The 8 crystals that contain titanium in the table below were treated with PW91 in Quantum ESPRESSO, and their calculated densities of states near the Fermi level are listed. Prior to these calculations, all structures were relaxed with r2SCAN. Unlike the other columns, the mean atomic mass is obtained from the formula rather than from the calculations.

| crystal | structure | DOS within 0.2 eV of the Fermi level (states/eV per atom) | mean atomic mass (u) |
|---|---|---|---|
| TiWN | P4/nmm | 0.86 | 82 |
| HfTiNb2N4 | Pmm2 | 0.45 | 59 |
| TiAlRu2 | P4/mmm | 0.62 | 69 |
| TiSi | Cmmm | 0.58 | 38 |
| Ti3NbSi4 | Pmmm | 0.62 | 44 |
| TiNbRu2 | P4/mmm | 0.79 | 86 |
| TiTaRu2 | P4/mmm | 0.82 | 108 |
| Ti4AlInN2 | P-6m2 | 0.49 | 45 |

At 0.86 states/eV per atom, the density of states near the Fermi level of TiWN is the highest in the set. The lowest value, 0.45 states/eV per atom, belongs to HfTiNb2N4. A higher density of states near the Fermi level is, on the whole, accompanied by a higher mean atomic mass. This tendency is not without exceptions. TiSi has a higher density of states near the Fermi level than HfTiNb2N4 (0.58 states/eV per atom against 0.45 states/eV per atom), yet its mean atomic mass is lower (38 u against 59 u). The mean density of states near the Fermi level is 0.74 states/eV per atom for the 3 crystals that contain ruthenium and 0.60 states/eV per atom for those that do not.